For 10 point defects in crystals that contain silver I calculated the outward shift of the neighbours, defect formation energy, maximum shift of a host atom and density of states near the Fermi level with PBEsol, using VASP 6.6.1, and collected the results in the table below.

```
crystal,crystal structure,defect,mean outward shift of neighbours (Å),defect formation energy (eV),max. shift of a host atom (Å),DOS within 0.4 eV of the Fermi level (states/eV per atom)
AgAu3,Cu3Au type,"Au-on-Ag antisite, cell of 32 atoms",0.006,0.247,0.01,0.29
CdAg,CsCl type,"Cd-on-Ag antisite, cell of 32 atoms",0.046,0.324,0.05,0.25
Ag5Pb2O6,P-31m,"Ag vacancy (6-fold site), cell of 25 atoms",0.086,0.519,0.09,0.09
CaAg,Cmcm,"Ag-on-Ca antisite, cell of 24 atoms",-0.139,0.615,0.18,0.51
Al5Ag2,R-3m,"Al vacancy (site 1 of 3), cell of 27 atoms",-0.026,0.850,0.07,0.33
Ag,fcc,"Ag vacancy, cell of 26 atoms",-0.030,0.859,0.03,0.25
InAgTeS,R3m,"Ag-on-Te antisite, cell of 28 atoms",-0.086,0.893,0.16,0.33
Ag2AuPd,Pmm2,"Ag vacancy (next to 6 Ag, 2 Au and 4 Pd), cell of 31 atoms",-0.033,1.087,0.07,0.34
Ag3Pt,Cu3Au type,"Ag vacancy, cell of 31 atoms",-0.039,1.348,0.07,0.35
ZrAg,R-3m,"Zr vacancy, cell of 31 atoms",-0.068,1.667,0.50,0.89
```

As a rough rule, crystals with a higher density of states near the Fermi level here tend to have a smaller outward shift of the neighbours, though not in every case. For the Ag vacancy in Ag3Pt and the Ag-on-Te antisite in InAgTeS, the density of states near the Fermi level is 0.35 states/eV per atom and 0.33 states/eV per atom, and the outward shift of the neighbours is -0.039 Å and -0.086 Å. Here the crystal with the higher density of states near the Fermi level has the larger outward shift of the neighbours, against the tendency. These are neutral defects, with energies given for exchange of atoms with the pure elements.